This entry collects density, Fermi velocity, elastic constant C12 and mean nearest-neighbour distance for 14 crystals that contain bismuth. The values come from PBEsol calculations carried out in GPAW.

\begin{tabular}{lrrrr}
\hline
crystal & density (g/cm³) & mean Fermi velocity (×10⁵ m/s) & C12 (GPa) & mean nearest-neighbour distance (Å) \\
\hline
BiO2 (fluorite) & 9.9 & 2.86 & 98.5 & 2.36 \\
InNiBi (half-Heusler) & 10.0 & 7.67 & 56.1 & 2.74 \\
MgPdBi (half-Heusler) & 8.5 & 8.52 & 62.2 & 2.78 \\
ZnPd2Bi (Heusler) & 11.8 & 7.88 & 118.4 & 2.82 \\
AgPd2Bi (Heusler) & 12.4 & 7.67 & 128.1 & 2.84 \\
AuPd2Bi (Heusler) & 14.4 & 7.90 & 139.2 & 2.85 \\
MgAgBi (half-Heusler) & 7.8 & 8.37 & 52.3 & 2.87 \\
ScBi (rock salt) & 8.1 & 6.48 & 22.3 & 2.97 \\
LuBi (rock salt) & 11.1 & 7.60 & 16.7 & 3.07 \\
Hg3Bi (Fm-3m) & 13.4 & 8.17 & 59.2 & 3.19 \\
BiTe (rock salt) & 8.6 & 12.28 & 21.7 & 3.20 \\
Mg3Bi (Cu3Au type) & 4.9 & 10.32 & 36.7 & 3.22 \\
LaBi (rock salt) & 8.2 & 5.28 & 12.8 & 3.28 \\
CsBi (P4/mmm) & 7.5 & 8.82 & 0.1 & 3.53 \\
\hline
\end{tabular}

The mean nearest-neighbour distance and the elastic constant C12 tend to move in opposite directions across the table. The tendency does not hold for AuPd2Bi and InNiBi. Although AuPd2Bi has a higher elastic constant C12 (139.2 GPa, against 56.1 GPa for InNiBi), its mean nearest-neighbour distance of 2.85 Å is larger than the 2.74 Å of InNiBi.

Mg3Bi and LuBi also run against the trend: Mg3Bi has the higher elastic constant C12 (36.7 GPa against 16.7 GPa), yet its mean nearest-neighbour distance of 3.22 Å is larger than that of LuBi (3.07 Å). AuPd2Bi has the highest elastic constant C12 in the table, at 139.2 GPa, while CsBi has the lowest, at 0.1 GPa.